**Calculated maximum gap near the Fermi level and defect formation energy of point defects in crystals that contain sulfur**

We report the maximum gap near the Fermi level and defect formation energy of 19 point defects in crystals that contain sulfur, calculated at the PBEsol level with GPAW 26.7.0.

| crystal | crystal structure | defect | max. gap near the Fermi level (eV) | defect formation energy (eV) |
|---|---|---|---|---|
| BaNa2S2 | P-3m1 | S interstitial, cell of 31 atoms | 2.496 | 0.6 |
| GeS2 | I-42d | Li interstitial, cell of 31 atoms | 2.159 | -0.8 |
| CsLuS2 | P6_3/mmc | Cs vacancy, cell of 31 atoms | 2.008 | 2.8 |
| Ga2TeS2 | I4_1md | Cu interstitial, cell of 31 atoms | 1.526 | 1.3 |
| ZnS | P6_3mc | S vacancy (site 2 of 2), +1.6% biaxial strain in the (0001) plane, cell of 31 atoms | 1.523 | 2.2 |
| Zn2SeS | R3m | Zn vacancy (next to 1 S and 3 Se), cell of 27 atoms | 1.501 | 3.3 |
| MgZn3HgS5 | R3m | Hg-on-Zn antisite (site 3 of 3), cell of 30 atoms | 0.893 | 1.2 |
| PtSeS | – | S-on-Pt antisite, sheet, cell of 36 atoms | 0.883 | 2.0 |
| TiP2S6 | Fdd2 | Ti interstitial, cell of 37 atoms | 0.853 | -0.6 |
| SnSeS | – | Se-on-S antisite (site 2 of 3), sheet, cell of 27 atoms | 0.845 | 0.2 |
| Cd2SeS | P-4m2 | S-on-Se antisite, cell of 32 atoms | 0.691 | -0.1 |
| CdHgSnS4 | I-4 | Sn-on-Hg antisite, cell of 35 atoms | 0.561 | 0.4 |
| Sn3Se4S2 | – | Sn-on-Se antisite (site 2 of 2), sheet, cell of 27 atoms | 0.419 | 1.2 |
| ZrTiS4 | P2_1/m | S interstitial, cell of 25 atoms | 0.416 | 1.5 |
| Pb5SeS4 | R-3m | Pb vacancy (site 1 of 3), cell of 29 atoms | 0.370 | 2.1 |
| Cd2TeS | R3m | Te interstitial, cell of 29 atoms | 0.369 | 1.5 |
| TlBiS2 | R-3m | Tl vacancy, cell of 27 atoms | 0.326 | 1.3 |
| MgPb3S4 | R-3m | Pb vacancy (site 1 of 2), cell of 31 atoms | 0.321 | 2.2 |
| PbS2 | I4/mcm | Pb vacancy, cell of 23 atoms | 0.277 | 0.6 |

Across the table, the maximum gap near the Fermi level spans from 0.277 eV in the Pb vacancy in PbS2 up to 2.496 eV in the S interstitial in BaNa2S2. The defect formation energy and the maximum gap near the Fermi level do not appear to be related in any systematic way here.

Defect energies are given for neutral defects, taking the pure elements as the reservoirs for exchanged atoms.